# Band gap and maximum atomic spin moment in crystals of three elements

For 10 crystals of three elements, the band gap and maximum atomic spin moment given below were calculated with r2SCAN0, using VASP. The crystal structures were relaxed beforehand with rev-vdW-DF2, a different method from the one used for these values. The column of mean atomic mass depends only on the formula of each crystal, not on the calculations.

```
crystal   structure  mean atomic mass (u)  band gap (eV)  max. spin moment of an atom (μB)
MnBi2Te4       R-3m                 140.5           1.51                              4.53
MnPTe3         C2/m                  93.7           0.00                              3.98
MnBi2S4        R-3m                  85.9           2.32                              4.55
NiSnBr6          R3                  82.1           3.73                              1.67
MnPSe3         C2/m                  64.6           2.94                              4.51
NiSnCl6          R3                  48.8           5.01                              1.70
Co3BrCl5         Cm                  48.2           4.96                              2.72
Ni3BrCl5         Cm                  48.1           5.04                              1.70
MnPS3          C2/m                  36.4           3.76                              4.51
MnPO3          C2/m                  26.8           5.69                              4.61
```

The maximum atomic spin moment does not vary in any consistent way with the band gap among these crystals. The mean maximum atomic spin moment is 1.69 μB for the 3 crystals that contain nickel and 4.20 μB for the rest. The maximum atomic spin moment ranges from 1.67 μB for NiSnBr6 to 4.61 μB for MnPO3.